## Mean nearest-neighbour distance and work function in films that contain niobium

The table holds the mean nearest-neighbour distance and work function of 14 films that contain niobium. All values are my own calculations with r2SCAN, run in VASP.

```
crystal         crystal structure    film  mean nearest-neighbour distance (Å)  work function (eV)
TiNbN2(001)              I4_1/amd   8.6 Å                                2.114                2.79
ZrNb2CN2(010)                Immm   4.5 Å                                2.158                2.80
Nb2VCN2(001)               I4/mmm  20.0 Å                                2.093                2.95
NbO(110)                    Pm-3m   3.9 Å                                1.997                3.06
NbAlN2(11-20)                R-3m   7.2 Å                                2.000                3.38
HfTiNbC3(110)                I4mm   8.9 Å                                2.157                3.83
Ta2NbSi6(001)                C222  19.7 Å                                2.576                4.19
Ta5NbC3N3(010)               Amm2   9.1 Å                                2.052                4.38
NbW3(010)                    Cmmm   4.5 Å                                2.595                4.58
Ta2NbCN2(010)                Amm2   9.2 Å                                2.047                4.59
NbAlRu2(110)              Heusler   4.3 Å                                2.527                4.61
Nb2PtRu(110)               P4/mmm   6.0 Å                                2.670                4.62
NbW(010)                     Cmme   9.1 Å                                2.736                4.69
Ti2NbWO8(001)                Immm   3.4 Å                                1.924                4.89
```

Ti2NbWO8(001) has the largest work function in the table, 4.89 eV, and TiNbN2(001) the smallest, 2.79 eV. Knowing the work function of a crystal in this table tells me little about its mean nearest-neighbour distance. I note that Ta2NbCN2(010) and NbAlRu2(110) share nearly the same work function (4.59 eV, 4.61 eV) but differ clearly in mean nearest-neighbour distance (2.047 Å, 2.527 Å).